### Calculated volume per atom and degree of spin polarisation near the Fermi level for crystals that contain nickel

The table lists volume per atom and degree of spin polarisation near the Fermi level for 14 crystals that contain nickel. All values were calculated with PBEsol in GPAW.

| crystal | volume per atom (Å³) | degree of spin polarisation (%) |
|---|---|---|
| FeCo2NiB4 (Amm2) | 7.709 | 3.7 |
| CoNi2O3 (P-3m1) | 8.838 | 36.4 |
| Ti2FeNiO6 (R3) | 10.029 | 100.0 |
| CoNiCu2 (P3m1) | 10.894 | 34.9 |
| Fe3Co2Ni (P-3m1) | 11.080 | 74.8 |
| Fe6NiGe (P4/mmm) | 11.333 | 28.2 |
| Co5NiIr2 (C2/m) | 11.539 | 30.6 |
| Ni3Pd (Cmmm) | 11.610 | 78.7 |
| Ni2Rh (CdI2 type) | 11.772 | 41.7 |
| InNi3 (Cu3Au type) | 12.472 | 45.4 |
| LuNi5 (P6/mmm) | 12.768 | 18.7 |
| TaCoNiIr (Pmmm) | 12.853 | 42.8 |
| LaNi4Cu (P-6m2) | 13.961 | 31.6 |
| Ba2CdNiC6 (Fm-3m) | 15.209 | 32.5 |

No clear pattern links the degree of spin polarisation near the Fermi level to the volume per atom in this set. The degree of spin polarisation near the Fermi level ranges from 3.7 % for FeCo2NiB4 to 100.0 % for Ti2FeNiO6.